**Maximum atomic spin moment and electron affinity for a set of single layers**

For 14 single layers I calculated the maximum atomic spin moment and electron affinity with r2SCAN, running the calculations in VASP. The table lists the results. The geometries were relaxed with PBEsol in a separate step before I ran these calculations.

| crystal | max. spin moment of an atom (μB) | electron affinity (eV) |
|---|---|---|
| TiMnCl6 | 4.44 | 5.704 |
| MnPS3 | 4.36 | 5.000 |
| MnBi2Te4 | 4.33 | 3.901 |
| FeClO | 4.10 | 6.446 |
| CrPS4 | 2.95 | 4.821 |
| CoNiBr4 | 2.56 | 5.127 |
| Na2ReI3Br3 | 2.52 | 4.880 |
| Na2ReI4Br2 | 2.52 | 4.893 |
| Na2ReBr6 | 2.52 | 4.913 |
| Na2ReI6 | 2.52 | 4.896 |
| NiSnBr4 | 1.52 | 4.960 |
| VSeS | 1.08 | 5.469 |
| TiBr3 | 0.87 | 5.038 |
| CuCl2 | 0.55 | 6.202 |

The maximum atomic spin moment is largest for TiMnCl6, at 4.44 μB, and smallest for CuCl2, at 0.55 μB. The maximum atomic spin moment and the electron affinity do not follow each other in any clear way here.